## Calculated Poisson's ratio, elastic constant C13 and mean nearest-neighbour distance for crystals of space group P-3m1

This brief covers 13 crystals of space group P-3m1. Their Poisson's ratio, elastic constant C13 and mean nearest-neighbour distance were calculated with MACE-MPA-0+D3(BJ), run in MACE 0.3.16.

| crystal | Poisson's ratio | C13 (GPa) | mean nearest-neighbour distance (Å) |
|---|---|---|---|
| Mg3ZnSi2O8 | 0.324 | 65 | 1.778 |
| Bi4As2Se3 | 0.324 | 33 | 2.898 |
| LaYSc2O6 | 0.314 | 110 | 2.114 |
| SnSiO4 | 0.440 | 72 | 1.741 |
| Mg3ZnGe2O8 | 0.324 | 63 | 1.863 |
| TiSn3Se8 | 0.216 | 4 | 2.677 |
| Bi4Sb2Se3 | 0.327 | 32 | 2.973 |
| Cs2ScCoBr6 | 0.278 | 7 | 2.869 |
| SiSn4Se10 | 0.261 | 9 | 2.672 |
| BaSr2ZrTi2O9 | 0.255 | 105 | 2.148 |
| Bi4P2Se3 | 0.345 | 36 | 2.862 |
| CaMg2Bi2 | 0.260 | 25 | 2.979 |
| Ba2CaTi3O9 | 0.256 | 104 | 2.138 |

- SnSiO4 has the highest Poisson's ratio (0.440), while TiSn3Se8 has the lowest Poisson's ratio (0.216).
- In this table the elastic constant C13 and the Poisson's ratio show no clear relation.
- Down one group of the periodic table, the Poisson's ratio follows no single direction: Bi4P2Se3 0.345, Bi4As2Se3 0.324, Bi4Sb2Se3 0.327.